# Calculated effective electron mass and minimum direct gap of crystals of space group R-3

VASP 6.6.1 was used with HSE06 to calculate the effective electron mass and minimum direct gap of the 9 crystals of space group R-3 tabulated below.

```
crystal	electron mass (mₑ)	minimum direct gap (eV)
MgSiO3	0.396	8.31
La2MgHfO6	1.505	6.45
La2MgGeO6	1.370	6.27
La2MgSiO6	0.703	5.78
InAsF6	0.708	5.18
ZnGeO3	0.266	4.64
Ba2BiSbO6	0.349	4.00
MgNiO3	2.807	3.15
MgGeS3	0.515	2.10
```

Of the crystals listed, ZnGeO3 has the smallest effective electron mass (0.266 mₑ) and MgNiO3 the largest (2.807 mₑ). There is no discernible trend connecting effective electron mass with minimum direct gap in this set. Splitting the table, the 6 crystals that contain magnesium average 1.216 mₑ in effective electron mass, and the remainder 0.441 mₑ.